The values of elastic constant C13 and elastic constant C44 shown here for 14 crystals that contain gallium come from r2SCAN+D3(BJ) calculations carried out in the unnamed plane-wave code.

```
crystal	C13 (GPa)	C44 (GPa)
GaAlN2 (R-3m)	78.4	164.07
GaInN2 (R-3m)	100.8	117.28
GaN (wurtzite)	98.3	98.19
ScGaN2 (P3m1)	123.8	58.07
GaInCu2O4 (P-3m1)	114.2	23.18
ScGaAu2O4 (P-3m1)	116.4	21.98
Sr6GaN5 (P6_3/mcm)	31.5	20.87
Ca6GaN5 (P6_3/mcm)	32.2	17.88
Ga4TeSeS2 (P3m1)	10.0	9.74
Ga2TeSe (R3m)	9.5	9.53
Ga2SeS (P-6m2)	10.0	9.15
Ga4Se3S (P3m1)	9.1	8.90
GaGeTe3 (P-31m)	8.3	6.45
Ba6GaN5 (P6_3/mcm)	31.4	6.24
```

In this set, GaGeTe3 has the lowest elastic constant C13, at 8.3 GPa, and ScGaN2 the highest elastic constant C13, at 123.8 GPa. Broadly speaking, crystals whose elastic constant C13 is higher mostly have a higher elastic constant C44 too. One exception is ScGaAu2O4 against GaAlN2: ScGaAu2O4 has the higher elastic constant C13 (116.4 GPa against 78.4 GPa), yet its elastic constant C44 is lower, at 21.98 GPa compared with 164.07 GPa. Of the crystals in the table, 4 contain selenium. Their mean elastic constant C13 is 9.7 GPa, while that of the others is 73.5 GPa. The elastic constant C13 decreases step by step along Ca6GaN5 32.2 GPa, Sr6GaN5 31.5 GPa, Ba6GaN5 31.4 GPa, in which one element is replaced by the one below it in the same group.